## Calculated density and volume per atom of crystals that contain tin

Listed here are 10 crystals that contain tin with their density and volume per atom. All values were calculated with rigid-ion Morse in LAMMPS 22 Jul 2025.

```
crystal      structure  density (g/cm³)  volume per atom (Å³)
TiSi2SnO8         P3m1              2.3                21.250
Si4GeSnO12        C222              2.9                15.796
Ca6SnO8          Fm-3m              3.7                14.388
CaSiSnO5          C2/c              4.4                12.504
Zr2TiSnO8        I-4m2              5.1                12.901
Zr2SiSnO8         Cmm2              5.5                11.412
Sr2TiSnO6       P4/mcc              5.7                12.752
Sr2TiSnO6         R-3m              5.7                12.749
Zr4TiSn3O16       Pmm2              5.8                12.239
ZnSnO3             R3m              6.7                11.528
```

Where the density is higher, the volume per atom is in most cases smaller. Compared with CaSiSnO5, Sr2TiSnO6 (P4/mcc) has the higher density (5.7 g/cm³ against 4.4 g/cm³), but its volume per atom, 12.752 Å³, is larger than the 12.504 Å³ of CaSiSnO5.

Density is mean atomic mass over volume per atom. For Sr2TiSnO6 (P4/mcc) the volume per atom is larger than for CaSiSnO5, but the mean atomic mass of 43.8 u against 33.4 u more than makes up for it, so Sr2TiSnO6 (P4/mcc) is denser. An exception of the same kind is Zr4TiSn3O16 compared with Zr2SiSnO8. Here Zr4TiSn3O16 has the higher density (5.8 g/cm³ against 5.5 g/cm³ for Zr2SiSnO8), and its volume per atom is nevertheless larger (12.239 Å³ against 11.412 Å³). Heavier atoms explain the result: Zr4TiSn3O16 averages 42.7 u per atom and Zr2SiSnO8 only 38.1 u, so Zr4TiSn3O16 is the denser crystal despite its larger volume per atom. The volume per atom ranges from 11.412 Å³ for Zr2SiSnO8 to 21.250 Å³ for TiSi2SnO8.